The entries in the table are the maximum atomic spin moment and gap between filled and empty levels of 12 nitrogen-doped crystals that contain oxygen, computed with PBEsol in Quantum ESPRESSO.

```
crystal  crystal structure                     defect  max. spin moment of an atom (μB)  gap between filled and empty levels (eV)
ZrHfO4                  Pc  N-doped, cell of 24 atoms                             0.564                                     0.468
KTaO3     cubic perovskite  N-doped, cell of 40 atoms                             0.504                                     0.000
WMoO6               P4/nmm  N-doped, cell of 32 atoms                             0.429                                     0.000
Al2O3                  R3m  N-doped, cell of 35 atoms                             0.504                                     0.446
SiO2                    C2  N-doped, cell of 24 atoms                             0.511                                     0.870
NaO                  P-62m  N-doped, cell of 36 atoms                             0.328                                     0.000
Si2CO6                  C2  N-doped, cell of 54 atoms                             0.210                                     0.960
LaNbO4                C2/c  N-doped, cell of 24 atoms                             0.523                                     0.329
Ca3SiO5                R3m  N-doped, cell of 27 atoms                             0.446                                     0.000
CsO                   Immm  N-doped, cell of 32 atoms                             0.305                                     0.496
HfSiO4               P-6m2  N-doped, cell of 36 atoms                             0.498                                     0.452
TaSbO5                  Pm  N-doped, cell of 28 atoms                             0.679                                     1.140
```

For these crystals, the maximum atomic spin moment and the gap between filled and empty levels appear to be unrelated. In maximum atomic spin moment, N-doped KTaO3 and N-doped SiO2 hardly differ (0.504 μB against 0.511 μB). In gap between filled and empty levels, however, they are well apart, at 0.000 eV and 0.870 eV.